**Crystals with the fcc structure, calculated Fermi velocity, density, density of states near the Fermi level and lattice parameter a**

Below are 10 crystals with the fcc structure with their Fermi velocity, density, density of states near the Fermi level and lattice parameter a. All values were calculated with optB86b-vdW using VASP.

```
crystal  mean Fermi velocity (×10⁵ m/s)  density (g/cm³)  DOS within 0.2 eV of the Fermi level (states/eV per atom)   a (Å)
Au                                13.35           18.700                                                       0.29  4.1205
Ta                                 5.63           16.237                                                       1.22  4.1988
Hf                                 4.72           13.551                                                       1.44  4.4394
Ru                                 6.83           12.325                                                       1.08  3.7851
Co                                 3.67            9.242                                                       1.17  3.4858
Ni                                 2.77            9.193                                                       1.69  3.4872
Cu                                11.09            9.048                                                       0.30  3.5998
Nb                                 4.84            8.291                                                       1.55  4.2064
In                                14.04            7.181                                                       0.46  4.7356
Zr                                 4.98            6.698                                                       1.46  4.4891
```

Fermi velocity and density of states near the Fermi level tend to move in opposite directions in this table. Zr goes against this: its Fermi velocity is higher than that of Co (4.98 ×10⁵ m/s against 3.67 ×10⁵ m/s), yet its density of states near the Fermi level is higher (1.46 states/eV per atom against 1.17 states/eV per atom). The highest density of states near the Fermi level in the table belongs to Ni (1.69 states/eV per atom), the lowest to Au (0.29 states/eV per atom).